Poisson's ratio, shear modulus and Debye temperature of crystals of four elements

With PBEsol in the unnamed plane-wave code, the Poisson's ratio, shear modulus and Debye temperature were calculated for 11 crystals of four elements. The table collects the results.

| crystal | structure | Poisson's ratio | shear modulus (GPa) | elastic Debye temperature (K) |
|---|---|---|---|---|
| Li2Al2SeS3 | C2 | 0.306 | 20 | 348 |
| Zn2CdTe2Se | Cm | 0.318 | 21 | 210 |
| Y4GaAgHg2 | R-3m | 0.326 | 29 | 220 |
| Al2Cu2SeS3 | C2 | 0.324 | 34 | 371 |
| YSc2InP4 | I4/mmm | 0.272 | 50 | 416 |
| Sc2PdPtSb2 | P-4m2 | 0.298 | 55 | 308 |
| Na2Al3AgO6 | C2/c | 0.292 | 71 | 605 |
| TaAl2SbO8 | Cm | 0.312 | 78 | 542 |
| MnAlFePt | F-43m | 0.323 | 85 | 400 |
| ZrHfTiN3 | Imm2 | 0.246 | 168 | 639 |
| Nb4VC2N3 | P-6m2 | 0.262 | 180 | 728 |

- Of all entries, Y4GaAgHg2 has the highest Poisson's ratio (0.326) and ZrHfTiN3 the lowest (0.246).
- As a tendency, Poisson's ratio drops as Debye temperature grows. Entries with a higher Debye temperature generally show a lower Poisson's ratio.
- Not every pair follows this. MnAlFePt has a higher Debye temperature than Sc2PdPtSb2, 400 K against 308 K, yet its Poisson's ratio is higher: 0.323 against 0.298.